We ran rSCAN calculations in VASP for 19 crystals that contain titanium. The table shows the resulting effective electron mass and mean nearest-neighbour distance.

```
crystal                    electron mass (mₑ)  mean nearest-neighbour distance (Å)
TiSiC2 (R3m)                            0.734                                 1.93
SrTiO3 (cubic perovskite)               0.599                                 2.12
Ti3Si5C8 (P-4)                          0.683                                 1.92
Ti2N2O (Cmc2_1)                         0.915                                 1.85
BaSrTi2O6 (Fm-3m)                       0.618                                 2.14
TiRuTe (half-Heusler)                   0.645                                 2.64
Ti4PdPt3Sn4 (P-43m)                     1.261                                 2.66
HfTiPb2O6 (R3m)                         1.342                                 2.05
CaTi2PbO6 (P4/mmm)                      0.662                                 2.09
Ti4PdPt3Si2Sn2 (Cmm2)                   1.627                                 2.58
Ti4PdPt3Si4 (P-43m)                     0.541                                 2.53
Ti4PdPt3Si3Sn (R3m)                     0.777                                 2.54
NaLaTi2S6 (Amm2)                        0.736                                 2.43
TiSiC2 (P-4m2)                          0.522                                 1.94
Hf3Ti2O10 (I4/mmm)                      2.138                                 2.13
Ti4PdPt3SiSn3 (R3m)                     1.399                                 2.60
BaSrTi2O6 (P4mm)                        0.634                                 2.09
TiSi2GeO8 (Immm)                        1.176                                 1.81
BaSrTi2O6 (R3m)                         0.791                                 2.07
```

Hf3Ti2O10 has the largest effective electron mass here (2.138 mₑ). TiSiC2 (P-4m2) has the smallest (0.522 mₑ). The mean nearest-neighbour distance does not follow the effective electron mass in any obvious way.